Using GPAW 26.7.0 with PBE+D3(BJ), I calculated the substitution energy and maximum gap near the Fermi level of 9 point defects in crystals that contain zirconium, as listed below.

<table>
<tr><th>crystal</th><th>crystal structure</th><th>defect</th><th>substitution energy (eV)</th><th>max. gap near the Fermi level (eV)</th></tr>
<tr><td>ZrSnS4</td><td>P-3m1</td><td>Cl-doped, cell of 36 atoms</td><td>-0.109</td><td>0.629</td></tr>
<tr><td>ZrNCl</td><td>R-3m</td><td>Br-doped, cell of 24 atoms</td><td>0.360</td><td>1.718</td></tr>
<tr><td>ZrPtS4</td><td>P3m1</td><td>Bi-doped, cell of 24 atoms</td><td>4.897</td><td>0.679</td></tr>
<tr><td>ZrHf3Se3S5</td><td>Pm</td><td>I-doped, cell of 24 atoms</td><td>0.713</td><td>0.413</td></tr>
<tr><td>ZrS2</td><td>CdI2 type</td><td>Se-doped, cell of 27 atoms</td><td>0.522</td><td>0.600</td></tr>
<tr><td>ZrPCl</td><td>P3m1</td><td>O-doped, +2.4% biaxial strain in the (0001) plane, cell of 27 atoms</td><td>-0.260</td><td>1.561</td></tr>
<tr><td>ZrSnSe2S2</td><td>P3m1</td><td>Br-doped, cell of 24 atoms</td><td>-0.159</td><td>0.410</td></tr>
<tr><td>ZrHfS4</td><td>P2/m</td><td>Sb-doped, cell of 24 atoms</td><td>4.689</td><td>0.754</td></tr>
<tr><td>ZrSnSe3S</td><td>Cm</td><td>Ta-doped, cell of 36 atoms</td><td>1.839</td><td>0.252</td></tr>
</table>

The substitution energy ranged from -0.260 eV for O-doped ZrPCl up to 4.897 eV for Bi-doped ZrPtS4. I could not see any clear link between the substitution energy and the maximum gap near the Fermi level in these results.

All defects were treated as neutral, with energies referenced to exchanging atoms with the pure elements.